Maximum zone-centre phonon frequency without LO shift and longitudinal speed of sound of crystals that contain gallium

Calculations with SevenNet-0 in SevenNet 0.13.0 gave the maximum zone-centre phonon frequency without LO shift and longitudinal speed of sound of 15 crystals that contain gallium. The table below shows the results.

```
crystal	structure	max. phonon at Γ, no LO shift (cm⁻¹)	longitudinal speed of sound (km/s)
LaGa2BiO6	P4/mmm	630.1	5.900
ScAlGaInS6	Cm	362.4	4.900
Li3Al2GaO6	C2/m	654.4	7.608
Sc2GaInO6	Cm	686.9	6.265
Eu3GaO	Pm-3m	139.8	3.597
GaHgSn2O6	R3	593.7	4.667
AlGaSbAs	R3m	308.8	4.103
Y3GaO6	R3	584.5	6.403
Ga2Se2S	Cm	279.1	3.146
Zn2Ga2O5	P6_3/mmc	625.8	6.174
GaPt2Sb	Pmn2_1	185.4	3.379
Al2Ga5Sb4P3	R3m	406.5	3.912
AlGaInP3	P3m1	384.9	5.424
GaB4AsP4	R3m	680.9	7.063
GaIn6As7	R3m	209.6	3.538
```

The table shows a tendency. The higher the longitudinal speed of sound, the higher the maximum zone-centre phonon frequency without LO shift, in most cases. Eu3GaO and Ga2Se2S are an exception. Eu3GaO has the higher longitudinal speed of sound (3.597 km/s against 3.146 km/s). Yet its maximum zone-centre phonon frequency without LO shift is lower, at 139.8 cm⁻¹ against 279.1 cm⁻¹. Of the crystals in the table, Sc2GaInO6 has the highest maximum zone-centre phonon frequency without LO shift, at 686.9 cm⁻¹. Eu3GaO has the lowest, at 139.8 cm⁻¹.